Crystals that contain strontium: band gaps

The values of band gaps in this table are calculated, not measured. They come from LDA runs in Quantum ESPRESSO for 8 crystals that contain strontium. All calculations start from structures that had been relaxed with PBEsol. The mean atomic mass is not a calculated result. It follows from the formula. Some of these crystals exist only on paper. The calculations do not tell which of them can be made.

```
crystal    structure  mean atomic mass (u)  band gap (eV)
SrCaF4        P4/mmm                 33.95            6.7
Sr2MgMoO6       I4/m                 39.15            2.2
BaSrTi2O6       P4mm                 41.67            1.8
SrZrO3        P4/mbm                 45.37            3.2
BaSrMo2O6     P4/mmm                 51.28            0.0
Sr6Si2SO        C2/m                 62.99            0.5
SrCaPb2O6     P4/mmm                 63.81            0.0
Sr2PBr          R-3m                 71.53            1.3
```

Where the band gap is larger, the mean atomic mass is mostly lower. Sr2PBr and BaSrMo2O6 do not fit the tendency. The band gap is 1.3 eV for Sr2PBr and 0.0 eV for BaSrMo2O6. The mean atomic mass is 71.53 u for Sr2PBr and 51.28 u for BaSrMo2O6, so the mean atomic mass of Sr2PBr is higher.